Calculated band gap, density and mean nearest-neighbour distance of crystals that contain calcium

The following table contains calculated values of band gap, density and mean nearest-neighbour distance for 6 crystals that contain calcium. The calculations were carried out in SIESTA with WC. Unlike the other values, the mean atomic mass is not a calculated result. It is taken from the formula.

```
crystal    structure  band gap (eV)  density (g/cm³)  mean atomic mass (u)  mean nearest-neighbour distance (Å)
CaHCl       P6_3/mmc           3.58              2.6                 25.51                                2.445
CaAl2C2         P2/m           0.00              2.7                 23.61                                2.091
CaO        rock salt           3.53              3.4                 28.04                                2.386
CaTiO3          Pnma           2.41              4.1                 27.19                                2.029
BaCaZr2O6      Fm-3m           3.13              5.3                 45.59                                2.247
BaCaSn2O6      Fm-3m           0.66              6.1                 51.08                                2.223
```

The largest band gap in the table is found for CaHCl (3.58 eV), and the smallest band gap for CaAl2C2 (0.00 eV). When the crystals are compared in pairs, the one with the larger mean nearest-neighbour distance usually also has the larger band gap. Not all crystals follow the trend, as CaAl2C2 and CaTiO3 show. The mean nearest-neighbour distance is larger for CaAl2C2 (2.091 Å versus 2.029 Å), but the band gap of CaAl2C2, 0.00 eV, is smaller than that of CaTiO3, 2.41 eV. With WC, band gaps usually come out smaller than those found by measurement.